For 8 crystals of space group Imm2 that contain oxygen, the table gives the band gaps. These are calculated values, obtained with WC in FLEUR MaX-R8.1. Structure relaxation had been done separately, with PBEsol. Only the mean atomic mass is not a calculated result. It is obtained from the chemical formula.

```
crystal	mean atomic mass (u)	band gap (eV)
SrCaTi2O6	31.94	2.18
MgZn3O4	35.56	1.10
Ti2SO	35.95	0.00
HfSi2GeO8	36.27	2.77
CaHfAl2O6	36.85	4.19
BaSrTi2O6	41.67	2.00
Zn3SnO4	47.36	1.55
SrTi2PbO6	48.65	2.12
```

Of all the crystals listed, CaHfAl2O6 has the largest band gap (4.19 eV) and Ti2SO the smallest (0.00 eV). We see no clear trend linking the band gap to the mean atomic mass in this set.